Crystals that contain sulfur compared by Poisson's ratio and elastic constant C33

Each of the 7 crystals that contain sulfur in the table has its Poisson's ratio and elastic constant C33 listed, as calculated with vdW-DF-cx in SIESTA.

```json
[
  {"crystal": "Sb2S3 (R-3m)", "Poisson's ratio": 0.2225, "C33 (GPa)": 42.35},
  {"crystal": "GaInS2 (P-6m2)", "Poisson's ratio": 0.2622, "C33 (GPa)": 45.44},
  {"crystal": "GeS2 (I-42d)", "Poisson's ratio": 0.2226, "C33 (GPa)": 52.23},
  {"crystal": "WS2 (R3m)", "Poisson's ratio": 0.2027, "C33 (GPa)": 53.08},
  {"crystal": "Sn2PbSe2S (P3m1)", "Poisson's ratio": 0.2663, "C33 (GPa)": 80.02},
  {"crystal": "Cu2ZnSnS4 (I-42m)", "Poisson's ratio": 0.3347, "C33 (GPa)": 102.80},
  {"crystal": "MgZn4Se2S3 (R3m)", "Poisson's ratio": 0.3335, "C33 (GPa)": 110.48}
]
```

Cu2ZnSnS4 tops the table in Poisson's ratio with 0.3347, while WS2 comes last with 0.2027. There is a tendency for the Poisson's ratio to be higher in crystals whose elastic constant C33 is higher. WS2 and GaInS2 go against this. The elastic constant C33 is 53.08 GPa for WS2 and 45.44 GPa for GaInS2, while the Poisson's ratio is 0.2027 for WS2 and 0.2622 for GaInS2, so WS2 has the lower Poisson's ratio despite its higher elastic constant C33.